# Values of distance to the site's neighbours and substitution energy for point defects in crystals that contain tungsten

This table covers 12 point defects in crystals that contain tungsten. For each crystal it gives distance to the site's neighbours and substitution energy, as calculated with PBE+D3(BJ) in VASP 6.6.1.

```
crystal   crystal structure                                                                defect  mean distance to neighbours (Å)  substitution energy (eV)
TaWSe4                P-6m2                                            In-doped, cell of 24 atoms                           2.7001                      3.65
WMo3S8                 Pmm2                                             N-doped, cell of 24 atoms                           2.0041                      1.79
WSe2               P6_3/mmc                                             I-doped, cell of 24 atoms                           2.7633                      1.70
WMoS4                 P-6m2                                             N-doped, cell of 24 atoms                           2.0135                      1.67
TaWSe2S2               P3m1                                             N-doped, cell of 24 atoms                           2.0170                      1.15
WMoTeS3                P3m1                                            Sb-doped, cell of 24 atoms                           2.8111                      0.86
WMoTe2S2               P3m1                                            As-doped, cell of 36 atoms                           2.5694                      0.22
W4TeS7                 P3m1                                            Mo-doped, cell of 36 atoms                           2.4153                     -0.20
WMoSe4                P-6m2  Nb-doped, −1.2% biaxial strain in the (0001) plane, cell of 24 atoms                           2.5513                     -0.32
NbWTeSe3               P3m1                                            Ti-doped, cell of 24 atoms                           2.6614                     -0.43
W3MoSe7S               P3m1                                            Ta-doped, cell of 36 atoms                           2.5621                     -0.61
WMoSe2S2               P3m1                                            Nb-doped, cell of 24 atoms                           2.4999                     -0.82
```

In this table the distance to the site's neighbours and the substitution energy show no clear relation. At 2.8111 Å, Sb-doped WMoTeS3 has the largest distance to the site's neighbours in the table. At the other end stands N-doped WMo3S8, with 2.0041 Å. The mean distance to the site's neighbours is 2.3615 Å for crystals that contain sulfur. There are 8 of them. The remaining crystals average 2.6690 Å. Each defect is neutral. Atoms added or removed are taken from or given to the pure elements.